**Crystals of three elements: refractive index and band gap**

Calculations with PBE+D3(BJ) in ABINIT gave the refractive index and band gap of 6 crystals of three elements, which are listed here. The mean atomic mass in the table is taken from the chemical formula, not from the calculations. The band gaps from PBE+D3(BJ) are, as a rule, underestimates of the measured values.

```
crystal  structure  mean atomic mass (u)  long-wavelength refractive index  band gap (eV)
AlInS3          Cm                  47.6                              2.61          1.095
SnPbI4        P2/m                 138.9                              2.57          1.885
TeSeO6          C2                  37.8                              1.99          2.004
LuIO        P4/nmm                 106.0                              2.25          3.275
LiHO        P4/nmm                   8.0                              1.53          4.379
BeBrCl        Pbam                  41.5                              1.69          5.663
```

AlInS3 shows the highest refractive index, 2.61, while LiHO shows the lowest refractive index, 1.53. As a rule, though with exceptions, the crystals with a larger band gap have a lower refractive index. The tendency does not hold for LuIO and TeSeO6. Although LuIO has the larger band gap, 3.275 eV compared with 2.004 eV, its refractive index of 2.25 is higher than the 1.99 of TeSeO6.